## Calculated values of distance to the site's neighbours and maximum atomic spin moment for point defects in crystals that contain oxygen

Calculations with PBEsol in VASP 6.6.1 were made for 8 point defects in crystals that contain oxygen, and the distance to the site's neighbours and maximum atomic spin moment obtained from them are listed below.

```
crystal,crystal structure,defect,mean distance to neighbours (Å),max. spin moment of an atom (μB)
MgZn2O3,Cm,"Cu-doped, cell of 36 atoms",1.982,0.6
SiO2,I-42d,"Br-doped, cell of 24 atoms",2.410,0.2
SiGeN2O,P2_1,12.5% S,2.301,0.3
Ba2CoWO6,Fm-3m,"Cu-doped, cell of 40 atoms",2.101,2.6
InFe3O6,R3,"Mn-doped, cell of 40 atoms",1.921,3.7
Si2SnO6,C2,"Ga-doped, cell of 36 atoms",1.827,0.1
BeO,P4_2/mnm,6.25% N,1.701,0.5
Sr2HfRuO6,I4/m,16.7% Cl,2.627,0.6
```

- The maximum atomic spin moment ranged from 0.1 μB for Ga-doped Si2SnO6 to 3.7 μB for Mn-doped InFe3O6.
- The values of the distance to the site's neighbours were scattered without a clear pattern when set against the maximum atomic spin moment.
- Averaged over the 3 crystals that contain silicon, the maximum atomic spin moment came to 0.2 μB, against 1.6 μB for the remaining crystals.